### Young's modulus, formation energy and Poisson's ratio for a set of crystals that contain selenium

The following table covers 6 crystals that contain selenium. The Young's modulus, formation energy and Poisson's ratio given there were calculated in VASP 6.6.1 with r2SCAN+D3(BJ).

```
crystal,Young's modulus (GPa),formation energy (eV/atom),Poisson's ratio
HgSe (Pnma),25.0,-0.20,0.31
BiSbSe2S (P2/m),52.7,-0.38,0.24
SnSeS (P3m1),53.3,-0.51,0.24
CdSe (NiAs type),44.3,-0.62,0.40
GaInSe2 (R3m),49.4,-0.64,0.24
Al2SeS (Cm),36.3,-0.87,0.25
```

The highest formation energy belongs to HgSe (−0.20 eV/atom), and the lowest formation energy to Al2SeS (−0.87 eV/atom). In this table, the Poisson's ratio and the formation energy do not appear to be related in any clear way.